### Crystals that contain rhenium: formation energy, density, mean nearest-neighbour distance and density of states near the Fermi level

This screening covers 12 crystals that contain rhenium. For each crystal, the formation energy, density, mean nearest-neighbour distance and density of states near the Fermi level were computed at the LDA level using SIESTA 5.4.2.

| crystal | structure | formation energy (eV/atom) | density (g/cm³) | mean nearest-neighbour distance (Å) | DOS within 0.2 eV of the Fermi level (states/eV per atom) |
|---|---|---|---|---|---|
| ReMoSe3S | P3m1 | -0.47 | 8.114 | 2.475 | 0.57 |
| TaReS4 | P-6m2 | -0.96 | 7.935 | 2.408 | 0.71 |
| ReMoTe4 | Cm | 0.02 | 8.832 | 2.693 | 0.39 |
| ReSnSe2S2 | P3m1 | -0.23 | 7.242 | 2.534 | 0.55 |
| TiReSeS3 | P3m1 | -0.97 | 6.391 | 2.408 | 0.69 |
| Ir5Re3 | Pmm2 | -0.15 | 22.552 | 2.672 | 0.70 |
| ReMoSe4 | Cm | -0.38 | 8.444 | 2.513 | 0.39 |
| ReTe2 | CdI2 type | 0.41 | 10.160 | 2.691 | 0.86 |
| Co5Re3 | Pmm2 | 0.05 | 15.148 | 2.467 | 1.12 |
| VReTe2S2 | P-6m2 | -0.45 | 8.195 | 2.534 | 0.55 |
| NbReS4 | P-6m2 | -0.96 | 6.544 | 2.414 | 0.74 |
| Rh5Re3 | Pmm2 | -0.11 | 16.307 | 2.648 | 0.91 |

The formation energy generally increases with the mean nearest-neighbour distance. This holds for most, though not necessarily all, of the crystals. An example against the trend is ReSnSe2S2. Its mean nearest-neighbour distance of 2.534 Å exceeds the 2.467 Å of Co5Re3. Its formation energy of -0.23 eV/atom is nonetheless lower than that of Co5Re3, which is 0.05 eV/atom. Consider Co5Re3 2.467 Å, Rh5Re3 2.648 Å, Ir5Re3 2.672 Å. Here one element is replaced by the next one down its group, and the mean nearest-neighbour distance increases every time.